# Results for crystals that contain germanium: minimum direct gap, volume per atom and density

The table lists the minimum direct gap, volume per atom and density of 6 crystals that contain germanium, calculated with PBE+D3 in VASP 6.6.1.

```
crystal    structure  minimum direct gap (eV)  volume per atom (Å³)  density (g/cm³)
SiGeS4           I-4                      2.5                  23.0             2.75
Li2GePbS4        I-4                      1.7                  23.9             3.67
GeO2          rutile                      1.1                   9.8             5.92
ZnGeN2          R-3m                      1.0                   9.7             7.14
GeSe2           Ibam                      1.0                  29.7             4.29
MgGeN2          P3m1                      0.2                  12.1             4.29
```

The density and the volume per atom broadly move in opposite directions across the table. An exception is GeSe2. With a higher density than SiGeS4 (4.29 g/cm³ and 2.75 g/cm³), it has the larger volume per atom (29.7 Å³ and 23.0 Å³). The higher density of GeSe2 follows from its heavier atoms, 76.86 u on average against 38.16 u for SiGeS4. This outweighs its larger volume per atom, since density is mean atomic mass divided by volume per atom. At the two ends of the range in volume per atom stand GeSe2, with 29.7 Å³, and ZnGeN2, with 9.7 Å³.